The table lists the surface energy and mean nearest-neighbour distance of 13 films with (111) faces, calculated with PBEsol in VASP 6.6.1.

| crystal | crystal structure | film | surface energy (J/m²) | mean nearest-neighbour distance (Å) |
|---|---|---|---|---|
| YSn3(111) | Cu3Au type | 5.4 Å | 0.644 | 3.247 |
| Mg3Bi(111) | Cu3Au type | 7.9 Å | 0.530 | 3.177 |
| LuIn3(111) | Cu3Au type | 5.2 Å | 0.881 | 3.018 |
| HgPt3(111) | Cu3Au type | 11.5 Å | 1.274 | 2.791 |
| AgPt3(111) | Cu3Au type | 9.1 Å | 1.515 | 2.750 |
| Cd3Ni(111) | Cu3Au type | 9.5 Å | 0.728 | 2.745 |
| Mg3Pd(111) | Cu3Au type | 4.8 Å | 0.916 | 2.717 |
| Mg2Si(111) | antifluorite | 14.6 Å | 0.670 | 2.710 |
| NiAg3(111) | Cu3Au type | 6.8 Å | 1.177 | 2.708 |
| TaRu3(111) | Cu3Au type | 8.9 Å | 2.636 | 2.621 |
| Ru2P(111) | antifluorite | 15.8 Å | 2.071 | 2.364 |
| NiSi2(111) | fluorite | 9.4 Å | 1.210 | 2.306 |
| LaB6(111) | Pm-3m | 7.2 Å | 1.830 | 1.827 |

The surface energy tends to be lower where the mean nearest-neighbour distance is larger. One exception: HgPt3(111) has a larger mean nearest-neighbour distance than Mg2Si(111) (2.791 Å against 2.710 Å), while its surface energy is higher (1.274 J/m² against 0.670 J/m²). The tendency also fails for AgPt3(111) and NiAg3(111). Although the mean nearest-neighbour distance of AgPt3(111) is larger (2.750 Å against 2.708 Å), its surface energy is higher (1.515 J/m² against 1.177 J/m² for NiAg3(111)).